### Survey of minimum direct gaps across crystals that contain silicon

For 7 crystals that contain silicon, the minimum direct gaps were calculated with revPBE using FLEUR, and the results are collected in the table below. Note on method: the structures were relaxed with PBEsol ahead of, and independently of, the calculations reported here. The mean atomic mass is not a calculated result but follows directly from the chemical formula.

| crystal | minimum direct gap (eV) | mean atomic mass (u) |
|---|---|---|
| Si3N4 (I-43d) | 4.33 | 20 |
| Si3GeO8 (R-3) | 2.95 | 24 |
| SiGeO4 (Cmmm) | 3.16 | 27 |
| SiGeO4 (P2_1/c) | 3.10 | 27 |
| ZrSiC2 (P6_3mc) | 0.92 | 36 |
| RuSi (P2_13) | 0.33 | 65 |
| Si3Ge5Sn2 (I-4m2) | 0.15 | 68 |

There is a general tendency for the minimum direct gap to be smaller where the mean atomic mass is higher, although the pattern is not strict. One departure from the trend involves SiGeO4 (Cmmm) and Si3GeO8. The mean atomic mass is 27 u for SiGeO4 (Cmmm) and 24 u for Si3GeO8, whereas the minimum direct gap is 3.16 eV and 2.95 eV respectively, so the minimum direct gap of SiGeO4 (Cmmm) is larger despite its higher mean atomic mass.

The largest minimum direct gap in the table belongs to Si3N4 (4.33 eV). The smallest minimum direct gap belongs to Si3Ge5Sn2 (0.15 eV). The 3 crystals that contain oxygen have a mean minimum direct gap of 3.07 eV, against 1.43 eV for the rest.